The table lists maximum atomic spin moment and formation energy for 13 crystals that contain chromium. All values were calculated with PBE in VASP.

| crystal | max. spin moment of an atom (μB) | formation energy (eV/atom) |
|---|---|---|
| TaCrCo2B2 (P-62m) | 0.96 | -0.46 |
| NbCr3O8 (Pm) | 2.49 | -2.11 |
| YCr2Ni3 (P6/mmm) | 2.55 | -0.06 |
| Cr2FeMo3B (Fd-3m) | 0.98 | 0.00 |
| Cr4AsPC (P-62m) | 0.01 | -0.20 |
| Cr2NiO4 (Imma) | 2.75 | -1.61 |
| CrAl2Ga3 (R-3c) | 0.00 | -0.02 |
| Cr5Pd15C (P4/mmm) | 3.41 | 0.01 |
| Cr2BiSbO6 (R3) | 2.84 | -1.41 |
| Mn7Cr3Al16 (R3m) | 1.63 | -0.15 |
| Ta4Mn5Cr3 (P-6m2) | 1.05 | -0.17 |
| Cr3FeC4 (Pmmm) | 1.63 | 0.20 |
| CrNi3 (Pmmn) | 0.89 | 0.00 |

The formation energy does not follow the maximum atomic spin moment in any clear way. The table can be split by whether the crystals contain oxygen. The 3 that do have a mean formation energy of -1.71 eV/atom. The others have a mean of -0.09 eV/atom. Calculations of this kind do not show whether all of these crystals can be made. Some exist only on paper.